Below are shear modulus, Debye temperature and formation energy of 8 crystals that contain titanium, calculated with SevenNet-l3i5 using SevenNet.

| crystal | shear modulus (GPa) | elastic Debye temperature (K) | formation energy (eV/atom) |
|---|---|---|---|
| Sr2TiNbO6 (P4/mmm) | 81.1 | 554.26 | -2.957 |
| TiSiO4 (F-43m) | 24.3 | 442.47 | -2.905 |
| HfTiVN3 (P-3m1) | 99.8 | 521.11 | -1.502 |
| Cs2TiI3Br3 (R3m) | 3.0 | 81.98 | -1.450 |
| TiAlN2 (P-4m2) | 68.3 | 636.20 | -1.312 |
| Ti2VCN2 (I4mm) | 142.8 | 801.63 | -1.257 |
| TiNbC (P3m1) | 69.4 | 465.16 | -0.598 |
| TiNi3 (Cu3Au type) | 73.6 | 448.97 | -0.479 |

At the top of the range in formation energy stands TiNi3 with -0.479 eV/atom. At the bottom stands Sr2TiNbO6 with -2.957 eV/atom. No clear trend links shear modulus to formation energy in this set.